### Density and volume per atom for a set of crystals of space group Immm

This table summarizes density and volume per atom of 10 crystals of space group Immm, as computed at the PET-OMat-S level with UPET 0.3.1. The mean atomic mass is not a calculated result but follows from the formula.

| crystal | density (g/cm³) | volume per atom (Å³) | mean atomic mass (u) |
|---|---|---|---|
| SnPb2TeSe2 | 7.31 | 31.0 | 136.4 |
| InSb | 6.97 | 28.2 | 118.3 |
| Ba3Al2Sn2 | 4.59 | 36.4 | 100.5 |
| Co4Pd | 9.58 | 11.9 | 68.4 |
| Ta2NbV2C5 | 9.73 | 10.5 | 61.7 |
| FeCo4 | 8.77 | 11.0 | 58.3 |
| Ni2IrSi6 | 6.28 | 14.0 | 53.1 |
| ScGa2N3 | 6.00 | 10.4 | 37.7 |
| SiGe3O8 | 5.55 | 9.3 | 31.2 |
| NaLiCr2F8 | 3.14 | 12.6 | 23.8 |

The data show a tendency for mean atomic mass to be higher where volume per atom is larger. This does not hold for NaLiCr2F8 and Ta2NbV2C5: NaLiCr2F8 has the larger volume per atom (12.6 Å³ against 10.5 Å³), but its mean atomic mass is lower (23.8 u against 61.7 u).

A further exception is Ni2IrSi6: its volume per atom of 14.0 Å³ is larger than the 11.9 Å³ of Co4Pd, yet its mean atomic mass of 53.1 u is lower than that of Co4Pd (68.4 u). We find the smallest volume per atom for SiGe3O8, 9.3 Å³, and the largest for Ba3Al2Sn2, 36.4 Å³.